Using the unnamed code with LDA, the density of states near the Fermi level and substitution energy were calculated for 6 point defects in crystals that contain tin, and the results are collected below.

```
crystal      crystal structure                                                                defect  DOS within 0.4 eV of the Fermi level (states/eV per atom)  substitution energy (eV)
PtSn2                 fluorite                                            Al-doped, cell of 24 atoms                                                       0.34                     -0.59
Si3Ge3Sn2C2                R3m                                            In-doped, cell of 30 atoms                                                       0.16                     -0.28
Si3Ge4Sn                  P3m1                                             P-doped, cell of 32 atoms                                                       0.14                     -0.08
Cu3Ag3Sn2                 Pmm2  Cd-doped, −0.75% biaxial strain in the (100) plane, cell of 32 atoms                                                       0.26                      0.36
SiSn                        Cm                                             B-doped, cell of 32 atoms                                                       0.13                      0.88
Si4GeSn3                 P-43m                                            Bi-doped, cell of 32 atoms                                                       0.13                      1.16
```

Among the crystals listed, Bi-doped Si4GeSn3 has the highest substitution energy (1.16 eV) and Al-doped PtSn2 the lowest (-0.59 eV). A higher substitution energy is, for the most part, accompanied by a lower density of states near the Fermi level. The tendency does not hold for Cd-doped Cu3Ag3Sn2 and In-doped Si3Ge3Sn2C2. Although Cd-doped Cu3Ag3Sn2 has a higher substitution energy (0.36 eV, against -0.28 eV for In-doped Si3Ge3Sn2C2), its density of states near the Fermi level of 0.26 states/eV per atom is higher than the 0.16 states/eV per atom of In-doped Si3Ge3Sn2C2. Each defect is taken to be neutral, and the reference for exchanged atoms is the pure elements.